# Calculated formation energy and band gap for crystals that contain phosphorus

Below, the table shows the formation energy and band gap of 18 crystals that contain phosphorus, as we calculate them with r2SCAN+D4 in the unnamed code.

```
crystal       structure  formation energy (eV/atom)  band gap (eV)
In6AsPN4           P3m1                     -0.0488           0.00
CuAgSi4P6            Cm                     -0.2071           0.00
In5Sb2P3            R3m                     -0.2492           0.00
Ga2PN              P3m1                     -0.3196           0.00
Ga6AsPN4           P3m1                     -0.3505           0.00
GaIn2P3            P3m1                     -0.3820           0.99
GaIn3P4            Pmm2                     -0.3877           1.24
Ga5AsP3N           Imm2                     -0.3978           0.90
AlGaIn2P4            Cm                     -0.4839           1.70
Ga4AsP3            Amm2                     -0.4979           1.65
BP          zinc blende                     -0.5052           1.40
AlGa4InP6            R3                     -0.5118           1.73
Al6SbAs3P2           Cm                     -0.5599           1.79
Al2InAsP2            Cm                     -0.5793           1.83
Al2GaAs2P          P3m1                     -0.5903           1.60
GaAlP2             P3m1                     -0.6195           1.85
GaAlP2            I-42d                     -0.6265           1.89
BiSbP2O8             Pm                     -2.0919           4.36
```

Most crystals follow one pattern here: the higher the formation energy, the smaller the band gap. Compared with Al2GaAs2P, AlGa4InP6 goes against the trend. It has a higher formation energy, -0.5118 eV/atom instead of -0.5903 eV/atom, and still its band gap of 1.73 eV is larger than the 1.60 eV of Al2GaAs2P. Averaged over the 4 crystals that contain nitrogen, the band gap is 0.23 eV. For the remaining crystals, the mean is 1.57 eV.